The net spin moment per atom and work function in this table were calculated for 10 films that contain ruthenium with PBEsol. The calculations were run in the unnamed code.

```
crystal            crystal structure                     film  net moment per atom (μB)  work function (eV)
CoRu(0001)                         –   9 Å, Co at the surface                       0.8                4.73
MnCo3Ru2(001)                      –  12 Å, Mn at the surface                       0.8                4.74
Co3Ru4(11-20)                   R-3m                    3.9 Å                       0.6                4.45
Al6Co4Ni5Ru5(110)                  –  10 Å, Co at the surface                       0.5                5.08
FeRu4(10-10)                       –  12 Å, Fe at the surface                       0.5                4.88
CoCu2Ru(11-20)                  P3m1                    5.1 Å                       0.4                4.50
Al4Co3Ni2Ru3(100)               P2/m                   12.1 Å                       0.2                4.82
Al5Co4Ru(101)                 P4/mmm                   11.2 Å                       0.2                4.18
Al9Co8CuRu2(101)                   –  11 Å, Cu at the surface                       0.2                4.45
Al6CoNiRu4(010)                 Cmmm                   12.4 Å                       0.0                4.87
```

Al6Co4Ni5Ru5(110) shows the largest work function in the table (5.08 eV), while the smallest belongs to Al5Co4Ru(101) (4.18 eV). In this table, the work function and the net spin moment per atom show no clear relation to each other. The 3 crystals that contain nickel have a mean work function of 4.92 eV, and the others one of 4.56 eV. FeRu4(10-10) and Al6CoNiRu4(010) have nearly the same work function, 4.88 eV and 4.87 eV, but clearly different net spin moments per atom, 0.5 μB and 0.0 μB.